# Point defects in crystals that contain titanium: distance to the site's neighbours and substitution energy

I calculated the distance to the site's neighbours and substitution energy of 10 point defects in crystals that contain titanium with HSE06. The program used was the unnamed code. The results are collected in the table.

| crystal | crystal structure | defect | mean distance to neighbours (Å) | substitution energy (eV) |
|---|---|---|---|---|
| Ti2GaC | P6_3/mmc | N-doped, cell of 32 atoms | 2.0791 | -1.872 |
| Ti | hcp | Au-doped, cell of 36 atoms | 2.8981 | -0.519 |
| Ti4Co7Ge6 | Im-3m | Al-doped, cell of 34 atoms | 2.3940 | -0.233 |
| Ti2Sn | P6_3/mmc | Zr-doped, cell of 36 atoms | 3.0500 | -0.216 |
| TiIr3 | Cu3Au type | Hf-doped, cell of 32 atoms | 2.7579 | -0.122 |
| Zr3Ti3SiGe2 | P-62m | Sb-doped, cell of 54 atoms | 2.8700 | -0.021 |
| TiSi2 | Fddd | V-doped, cell of 36 atoms | 2.6257 | 0.211 |
| Ti2AlC | P6_3/mmc | S-doped, cell of 32 atoms | 2.2502 | 0.323 |
| Ti3In | P6_3/mmc | Zn-doped, cell of 24 atoms | 2.8782 | 0.565 |
| Ti2N | I4_1/amd | Mo-doped, cell of 30 atoms | 2.1013 | 1.574 |

The table spans values of the substitution energy from -1.872 eV to 1.574 eV. The top value is found for Mo-doped Ti2N. The bottom value is found for N-doped Ti2GaC. In this table, the substitution energy and the distance to the site's neighbours are not clearly related.

Two conditions apply to the defects. They are neutral. Their energies are taken relative to the pure elements, with which atoms are exchanged.